# Crystals of space group R3m: calculated volume per atom, elastic constant C12 and elastic constant C13

Using rev-vdW-DF2 within CP2K 2026.2, we calculated the volume per atom, elastic constant C12 and elastic constant C13 of 10 crystals of space group R3m. The results are collected in the table.

| crystal | volume per atom (Å³) | C12 (GPa) | C13 (GPa) |
|---|---|---|---|
| Sb2Te2S | 30.15 | 26 | 30.5 |
| Ge4SeS3 | 21.97 | 29 | 28.7 |
| Hg2TeSe | 33.78 | 32 | 27.9 |
| GeSe | 23.94 | 25 | 25.0 |
| SnBiSbTe4 | 34.64 | 17 | 23.2 |
| ScSbTeSe2 | 27.56 | 24 | 21.0 |
| WSeS | 19.40 | 48 | 15.0 |
| InSe | 30.42 | 19 | 13.2 |
| LiCSN | 20.09 | 12 | 11.9 |
| Al2TeSe | 28.44 | 21 | 11.2 |

The present results reveal no clear association between elastic constant C12 and volume per atom. Separating the 5 crystals that contain tellurium from the rest gives mean volume per atom values of 30.91 Å³ and 23.16 Å³, respectively.